The transverse speed of sound and elastic constant C33 of crystals that contain gallium

Using the unnamed code at the r2SCAN level, we obtain the transverse speed of sound and elastic constant C33 for 14 crystals that contain gallium. The table below summarizes them.

```
crystal,structure,transverse speed of sound (km/s),C33 (GPa)
ScGaIn2O6,P-6m2,3.452,277.07
AlGa2Sb3,I-4m2,2.587,86.23
LiGaTe2,I-42d,1.781,43.26
Ga6SbAs5,P3m1,2.850,141.22
Ga2CdS4,I-4,2.427,60.04
AlGaIn2O6,R3,3.754,263.10
GaIn2P3,P3m1,2.936,147.53
GaPd5P,P4/mmm,2.590,276.10
LuGaO3,P6_3cm,3.250,341.06
Ga2HgTe4,I-42m,1.625,41.45
GaAlP2,P3m1,4.062,193.53
TiGa,P4/mmm,3.547,204.80
ScAl2GaO6,R3,4.928,368.74
Ba2GaSbO6,P4/mmm,3.762,195.31
```

ScAl2GaO6 shows the highest elastic constant C33 in the table (368.74 GPa), while Ga2HgTe4 shows the lowest (41.45 GPa). As a rule, though not without exception, the crystals with the higher elastic constant C33 also show the higher transverse speed of sound. Compare LuGaO3 with GaAlP2. The elastic constant C33 of LuGaO3 is higher (341.06 GPa against 193.53 GPa), while its transverse speed of sound is lower (3.250 km/s against 4.062 km/s). The mean elastic constant C33 is 289.06 GPa among the 5 crystals that contain oxygen and 132.68 GPa among the others.